For 15 films with (010) faces that contain silicon, the table gives the mean nearest-neighbour distance and surface energy as calculated with PET-MAD-S 1.6 in UPET.

```
crystal          crystal structure    film  mean nearest-neighbour distance (Å)  surface energy (J/m²)
SiO2(010)                       Cc  13.2 Å                               1.5835                   1.95
SnSiO4(010)                 P2_1/c   9.1 Å                               1.7769                   1.18
Si4GeC(010)                     Cm   7.1 Å                               2.0206                   1.41
SiGeP2(010)                     Cm   3.5 Å                               2.2172                   0.48
PtIrSi2(010)                P2_1/m   5.4 Å                               2.3476                   1.96
PdWSi(010)                    Pnma   5.5 Å                               2.4052                   2.12
TiSi2(010)                    Fddd  10.2 Å                               2.4971                   2.03
WMoSi3Ge(010)                 Amm2   4.6 Å                               2.5120                   2.04
MoSiGe(010)                   Fdd2  11.0 Å                               2.5325                   1.57
HfPtSi2(010)                Pmc2_1  13.6 Å                               2.5347                   2.99
Ti2SiGe(010)                  C2/m   3.6 Å                               2.5542                   1.63
Zr3Ru2WSi3(010)               Amm2  11.8 Å                               2.5624                   2.56
W2SiGe3(010)                  Amm2   7.0 Å                               2.5885                   1.68
TaWSi2Ge2(010)                Amm2   7.0 Å                               2.5968                   1.86
Th2SiGe(010)                Pmc2_1  17.6 Å                               2.8270                   1.45
```

No tendency connects the surface energy with the mean nearest-neighbour distance among these crystals. The highest surface energy in the table belongs to HfPtSi2(010), the lowest surface energy to SiGeP2(010).